Below you'll find 8 crystals of space group P2_1/m with their volume per atom, density and minimum direct gap. These are calculated values. The method was r2SCAN+D3(BJ), run in the unnamed plane-wave code. The mean atomic mass column comes straight from the formula, not from any calculation.

| crystal | mean atomic mass (u) | volume per atom (Å³) | density (g/cm³) | minimum direct gap (eV) |
|---|---|---|---|---|
| La2Si2O7 | 40.54 | 14.66 | 4.6 | 5.5 |
| Y2Si2O7 | 31.45 | 12.72 | 4.1 | 6.1 |
| TiS3 | 36.01 | 18.41 | 3.2 | 0.5 |
| SnH9C3Cl | 14.23 | 11.56 | 2.0 | 5.2 |
| V2O5 | 25.98 | 11.22 | 3.8 | 2.1 |
| SnH9C3Br | 17.41 | 12.16 | 2.4 | 4.9 |
| Sc2Si2O7 | 23.46 | 11.08 | 3.5 | 5.2 |
| SiH9C3Cl | 7.76 | 10.84 | 1.2 | 6.5 |

The largest volume per atom belongs to TiS3, with 18.41 Å³. The smallest belongs to SiH9C3Cl, with 10.84 Å³. Crystals with a higher mean atomic mass mostly have a larger volume per atom as well. It is a tendency, not a strict rule. V2O5 and SnH9C3Br go against this. V2O5 has the higher mean atomic mass, 25.98 u against 17.41 u. Yet its volume per atom is smaller, 11.22 Å³ against 12.16 Å³. Moving one element down its group, we get Sc2Si2O7 11.08 Å³, Y2Si2O7 12.72 Å³, La2Si2O7 14.66 Å³. The volume per atom is higher at each step.